On the lattice parameter a, Fermi velocity and density of crystals of space group P3m1 that contain selenium

The following table gathers calculated lattice parameter a, Fermi velocity and density for 7 crystals of space group P3m1 that contain selenium. The calculations were performed in CP2K at the optB88-vdW level. It should be borne in mind that the mean atomic mass follows from the formula rather than from the calculations.

| crystal | mean atomic mass (u) | a (Å) | mean Fermi velocity (×10⁵ m/s) | density (g/cm³) |
|---|---|---|---|---|
| MoTeSe | 100.84 | 3.46 | 2.8 | 7.0 |
| WTeSe | 130.14 | 3.49 | 3.2 | 8.9 |
| TiSeS | 52.97 | 3.49 | 3.3 | 4.2 |
| ZrTeSe | 99.27 | 3.90 | 3.4 | 5.7 |
| PtTeSe | 133.88 | 3.97 | 4.8 | 9.3 |
| PdTeSe | 104.33 | 3.98 | 5.5 | 7.4 |
| GeTeSe | 93.07 | 4.11 | 9.0 | 5.9 |

On the whole, crystals with a higher density also have a higher mean atomic mass, though the tendency is not without exceptions. Compare GeTeSe with ZrTeSe. With 5.9 g/cm³ against 5.7 g/cm³, GeTeSe has a higher density, yet its mean atomic mass of 93.07 u is lower than the 99.27 u of ZrTeSe.

ZrTeSe has the heavier atoms, yet it is the less dense of the two. The explanation lies in the room they occupy: the volume per atom is 28.9 Å³ for ZrTeSe, against 26.0 Å³ for GeTeSe. At 9.3 g/cm³, the density of PtTeSe is the highest in the table, whereas that of TiSeS, at 4.2 g/cm³, is the lowest.